The following table brings together 10 films that contain titanium, with density of states near the Fermi level and work function for each, as calculated with PBEsol in the program VASP 6.6.1.

\begin{tabular}{lrrrr}
\hline
crystal & crystal structure & film & DOS within 0.2 eV of the Fermi level (states/eV per atom) & work function (eV) \\
\hline
HfTiN2(110) & P4/mmm & 6.6 Å & 0.41 & 2.5 \\
Ti3O2(10-11) & R-3c & 4.2 Å & 0.74 & 3.0 \\
Ti2O3(0001) & R-3c & 9.3 Å & 1.01 & 3.2 \\
HfTi5N6(100) & C2/m & 4.5 Å & 0.52 & 3.4 \\
Hf3TiN2(010) & Amm2 & 11.2 Å & 0.76 & 3.6 \\
HfTiB2(100) & Pmn2\_1 & 7.8 Å & 0.58 & 3.8 \\
Ti2Al3Co(010) & – & 12 Å, Co at the surface & 0.96 & 3.9 \\
TiAl3Cu(11-20) & P3m1 & 8.3 Å & 0.72 & 4.2 \\
Ti2S2O(11-20) & P-6m2 & 5.0 Å & 0.38 & 4.5 \\
TiAlRu2(110) & Heusler & 17.0 Å & 0.75 & 4.7 \\
\hline
\end{tabular}

- The density of states near the Fermi level spans a range from 0.38 states/eV per atom for Ti2S2O(11-20) up to 1.01 states/eV per atom for Ti2O3(0001).
- Knowing the density of states near the Fermi level of a crystal here says little about its work function, as the two do not follow each other in any clear way.
- Although Ti3O2(10-11) and TiAlRu2(110) share almost the same density of states near the Fermi level, namely 0.74 states/eV per atom and 0.75 states/eV per atom, they differ markedly in work function, with 3.0 eV and 4.7 eV.
- Among the 4 entries that contain hafnium, the mean density of states near the Fermi level is 0.57 states/eV per atom, while for the others it is 0.76 states/eV per atom.